Using SIESTA 5.4.2 with LDA, the densities of states near the Fermi level were calculated for 11 crystals that contain sodium, and the table below presents them side by side. Before these calculations, the crystal structures had been relaxed with a different method, namely PBEsol. Unlike the other columns, the mean atomic mass is not computed from the calculations. It is fixed by the formula alone.

| crystal | structure | mean atomic mass (u) | DOS within 0.2 eV of the Fermi level (states/eV per atom) |
|---|---|---|---|
| NaLiGa8 | C2/m | 58.77 | 0.208 |
| NaZnSb | P4/nmm | 70.04 | 0.088 |
| Na2MnN2 | P-3m1 | 25.79 | 0.410 |
| NaMnSb | P4/nmm | 66.56 | 0.736 |
| Na2HfVO4 | P4/mmm | 42.43 | 0.332 |
| NaMoO2 | R-3m | 37.73 | 0.263 |
| NaAg2BN2 | I4/mmm | 46.26 | 0.174 |
| Na2GaBC2 | P-6m2 | 25.09 | 0.140 |
| NaLiTi2O4 | C2/m | 23.71 | 0.441 |
| Na3BiSe4 | Cmmm | 74.23 | 0.428 |
| NaInB2C2 | P-3m1 | 30.58 | 0.242 |

The density of states near the Fermi level ranges from 0.088 states/eV per atom for NaZnSb up to 0.736 states/eV per atom for NaMnSb, so these two crystals mark the lowest and the highest density of states near the Fermi level in the table. Knowing the mean atomic mass of a crystal in this table tells us little about its density of states near the Fermi level, since the two are not related in any evident way. A mean density of states near the Fermi level of 0.185 states/eV per atom is found for the 3 crystals that contain boron, against 0.363 states/eV per atom for all the rest.